### Crystals with the rock-salt structure and their calculated minimum direct gaps

Listed here are 19 crystals with the rock-salt structure together with their minimum direct gaps, which were computed with PBE+SOC using Elk 10.4.9. Before these calculations, all structures were relaxed with r2SCAN. Unlike the other columns, the mean atomic mass is derived from the formula rather than calculated.

```
crystal  minimum direct gap (eV)  mean atomic mass (u)
LiCl                       6.412                 21.20
MgO                        4.849                 20.15
KBr                        4.271                 59.50
KI                         3.628                 83.00
BaS                        2.259                 84.70
KF                         6.236                 29.05
CaS                        3.142                 36.07
BaO                        2.065                 76.66
KCl                        5.156                 37.27
RbBr                       4.128                 82.69
SrO                        3.373                 51.81
RbCl                       4.915                 60.46
NaCl                       5.155                 29.22
RbI                        3.539                106.18
TlCl                       2.327                119.91
CaO                        4.012                 28.04
PbS                        0.221                119.63
InCl                       1.413                 75.13
SrS                        2.926                 59.84
```

At one end of the range stands LiCl, whose minimum direct gap of 6.412 eV is the largest in the table, and at the other end PbS, with 0.221 eV. The minimum direct gap and the mean atomic mass tend to move in opposite directions: where the minimum direct gap is larger, the mean atomic mass is mostly lower. This is not without exceptions. RbBr, whose minimum direct gap of 4.128 eV is larger than that of CaS (3.142 eV), has a mean atomic mass of 82.69 u, which is higher than the 36.07 u of CaS. A mean minimum direct gap of 2.137 eV is found for the 4 crystals that contain sulfur, against 4.099 eV for all other entries. Going down the group in the series MgO 4.849 eV, CaO 4.012 eV, SrO 3.373 eV, BaO 2.065 eV, the minimum direct gap falls at each step.